Calculated maximum gap near the Fermi level, change in volume per atom and distance to the site's neighbours of point defects in crystals that contain indium

The table below lists the maximum gap near the Fermi level, change in volume per atom and distance to the site's neighbours of 15 point defects in crystals that contain indium, and every value in it was calculated with r2SCAN+D3(BJ) in the unnamed plane-wave code.

```
crystal       crystal structure                                                                defect  max. gap near the Fermi level (eV)  change in volume (%)  mean distance to neighbours (Å)
Mg2InSbN4                Pmn2_1                                            As-doped, cell of 32 atoms                                 1.7                  -2.1                             1.82
GaIn2Se3                     P1                                            Ge-doped, cell of 36 atoms                                 0.6                   0.3                             2.58
In2S3                      R-3c                                            Br-doped, cell of 30 atoms                                 0.9                   2.8                             2.94
ScAlGa2In2N6                 Cm                                             O-doped, cell of 36 atoms                                 1.6                   0.6                             2.14
Zn2In2S5                    R3m                                            Br-doped, cell of 36 atoms                                 0.4                   2.4                             2.42
AlIn5As6                     Cm                                            Se-doped, cell of 36 atoms                                 0.4                   1.1                             2.68
InTe                        R3m                                            As-doped, cell of 28 atoms                                 0.5                  -2.3                             2.62
ZnIn2Se4                    I-4  Ga-doped, +0.75% biaxial strain in the (001) plane, cell of 35 atoms                                 1.4                   0.9                             2.45
InSe                        R3m                                            Be-doped, cell of 28 atoms                                 0.5                  -0.3                             2.45
In2O3                      R-3c                                            Si-doped, cell of 30 atoms                                 0.6                   8.2                             2.14
GaInTeSe                    R3m                                                                25% Si                                 0.5                  -0.6                             2.65
AlInO3                 P6_3/mmc                                            Ge-doped, cell of 30 atoms                                 2.5                   2.1                             1.92
InCuO2                     R-3m                                                               12.5% S                                 0.7                   3.2                             2.13
Ga2In2As3P                  R3m                                            Sn-doped, cell of 32 atoms                                 0.5                   1.0                             2.59
GaIn3AsP3                    Cm                                            Zn-doped, cell of 32 atoms                                 1.0                  -1.7                             2.39
```

Reading down the column, we find that the change in volume per atom is largest for Si-doped In2O3, at 8.2 %, and smallest for As-doped InTe, at -2.3 %. The change in volume per atom and the distance to the site's neighbours do not seem to follow each other in any clear way for the crystals listed. It can also help to split the table into groups. The 3 crystals that contain oxygen have a mean change in volume per atom of 4.5 %, while the rest have a mean of 0.2 %.